## Computed band gap and mean nearest-neighbour distance of crystals that contain lutetium

In the following table you will find 18 crystals that contain lutetium together with their band gap and mean nearest-neighbour distance. All of these numbers were calculated with SCAN in VASP.

```
crystal,structure,band gap (eV),mean nearest-neighbour distance (Å)
LaLuF6,P2/m,7.5,2.2373
LuYAl2O6,R32,6.0,1.9411
LuAl3O6,R3,5.9,1.8932
LaLuO3,P3m1,4.6,2.2504
LuAlO3,R3m,4.4,1.9186
LuYAl2O6,P-3m1,4.2,1.9226
LuTa2AlO8,P2,4.2,1.9255
KLuZr2O6,Pmm2,4.2,2.0923
LuYO3,R-3c,3.6,2.1646
LuScO3,R-3c,3.5,2.0191
CsLuCdS3,Cmcm,3.2,2.6983
LuNbO4,Cmmm,2.7,2.0124
RbLuAsI,R3m,2.5,3.0446
LuAuSn,half-Heusler,0.3,2.8321
LuHg,CsCl type,0.0,3.0963
LuPd3,Cu3Au type,0.0,2.8474
LuZn,CsCl type,0.0,2.9729
LuTe,WC type,0.0,3.0263
```

As a tendency, the band gap falls as the mean nearest-neighbour distance rises in this table. The tendency does not hold for LaLuF6 and LuYAl2O6 (P-3m1). The mean nearest-neighbour distance of LaLuF6 is 2.2373 Å and that of LuYAl2O6 (P-3m1) is 1.9226 Å, but the band gap of LaLuF6, 7.5 eV, is larger than the 4.2 eV of LuYAl2O6 (P-3m1). The largest mean nearest-neighbour distance in the table belongs to LuHg, at 3.0963 Å, and the smallest to LuAl3O6, at 1.8932 Å.